## Calculated Fermi velocity, c-axis Drude plasma energy, c-axis product of resistivity and mean free path and phonon-limited resistivity at 300 K of crystals of three elements

Each of the 8 crystals of three elements in the table was calculated with PBEsol using the unnamed plane-wave code, and the columns give their Fermi velocity, c-axis Drude plasma energy, c-axis product of resistivity and mean free path and phonon-limited resistivity at 300 K.

```
crystal	structure	mean Fermi velocity (×10⁵ m/s)	c-axis Drude plasma energy (eV)	c-axis product of resistivity and mean free path (×10⁻¹⁶ Ω m²)	resistivity from phonons at 300 K (μΩ cm)
TiMoC2	P-3m1	3.1	3.62	13.204	59
In2AsP	R-3m	7.1	6.80	9.501	28
InNi2Cu	P4/mmm	4.3	5.42	10.878	7
MgTaPt2	P4/mmm	6.5	6.10	11.075	9
TiGa2Ag	P-6m2	3.7	2.37	33.990	30
TaNbAg2	P4/mmm	4.9	5.11	13.386	16
TaAlIr2	P4/mmm	7.1	6.96	9.695	8
InCuPd2	P3m1	5.5	5.07	15.230	11
```

If the crystals are compared in pairs, the one with the higher Fermi velocity mostly has the higher c-axis Drude plasma energy too. An exception is found in InCuPd2 and InNi2Cu, where the crystal with the higher Fermi velocity, InCuPd2 (5.5 ×10⁵ m/s against 4.3 ×10⁵ m/s), has the lower c-axis Drude plasma energy, 5.07 eV against 5.42 eV. The 3 crystals that contain tantalum have a mean Fermi velocity of 6.2 ×10⁵ m/s, compared with 4.7 ×10⁵ m/s for the rest.